Overview of point defects in crystals that contain tungsten with calculated change in volume per atom and distance to the site's neighbours

The table lists the change in volume per atom and distance to the site's neighbours of 7 point defects in crystals that contain tungsten, calculated with PET-OMAD-S in UPET.

\begin{tabular}{lrrrr}
\hline
crystal & crystal structure & defect & change in volume (\%) & mean distance to neighbours (Å) \\
\hline
TiW2 & CdI2 type & Mo-doped, cell of 27 atoms & -0.14 & 2.715 \\
Al12W & Im-3 & Mo-doped, cell of 52 atoms & -0.04 & 2.711 \\
TaW & Cmmm & Zr-doped, cell of 32 atoms & 0.49 & 2.814 \\
WN & WC type & O-doped, +1.2\% biaxial strain in the (0001) plane, cell of 36 atoms & 0.76 & 2.300 \\
WO3 & P4/nmm & 12.5\% Ta & 1.06 & 1.937 \\
W & bcc & Y-doped, cell of 32 atoms & 1.29 & 2.805 \\
Al5W & P6\_322 & Si-doped, cell of 36 atoms & -0.45 & 2.755 \\
\hline
\end{tabular}

Zr-doped TaW has the largest distance to the site's neighbours in the table, at 2.814 Å, and WO3 with 12.5% Ta the smallest, at 1.937 Å. In this table, the change in volume per atom and the distance to the site's neighbours show no clear relation.